For 6 crystals of space group P6_3/mmc that contain carbon, the mean nearest-neighbour distance and Debye temperature were computed at the PBEsol level in GPAW and are listed here.

```
crystal    mean nearest-neighbour distance (Å)  elastic Debye temperature (K)
TiAlMo2C2                                 2.22                          658.1
TiNb2AlC2                                 2.27                          660.3
Ti3GaC2                                   2.21                          715.4
Ti3SiC2                                   2.19                          826.2
ScAl3C3                                   2.06                          945.3
C                                         1.54                         2243.6
```

TiNb2AlC2 came out with the largest mean nearest-neighbour distance, 2.27 Å, while C had the smallest mean nearest-neighbour distance, 1.54 Å. On the whole, the Debye temperature tended to be lower where the mean nearest-neighbour distance was larger. The trend did not hold for TiNb2AlC2 and TiAlMo2C2: TiNb2AlC2 had the larger mean nearest-neighbour distance (2.27 Å, against 2.22 Å for TiAlMo2C2), but its Debye temperature, 660.3 K, was higher than that of TiAlMo2C2, 658.1 K.